The table below lists the transverse speed of sound and elastic constant C12 of 9 crystals of four elements, all calculated with PET-OMat-S in UPET 0.3.1.

```
crystal     structure  transverse speed of sound (km/s)  C12 (GPa)
TiTaNbC3         I4mm                              4.45        204
MnCr3AlGa        P4mm                              3.77        101
Cr2W2P3N         P3m1                              3.34         85
ZrHfMoN3        P-3m1                              3.04        213
La2AlRuO6         R-3                              3.01        157
ScNbMnCo         P4mm                              2.92        100
Mg2ZrVS6           R3                              2.92         56
Li2BeSnS4         I-4                              2.75         27
In2AgAsSe2      I-4m2                              1.79         23
```

Of the crystals in the table, ZrHfMoN3 has the highest elastic constant C12, at 213 GPa, and In2AgAsSe2 has the lowest elastic constant C12, at 23 GPa. The elastic constant C12 and the transverse speed of sound mostly rise together here. The tendency does not hold everywhere. Compare ZrHfMoN3 and MnCr3AlGa: the elastic constant C12 is 213 GPa for ZrHfMoN3 and 101 GPa for MnCr3AlGa, while the transverse speed of sound is 3.04 km/s for ZrHfMoN3 and 3.77 km/s for MnCr3AlGa, so the transverse speed of sound of ZrHfMoN3 is lower.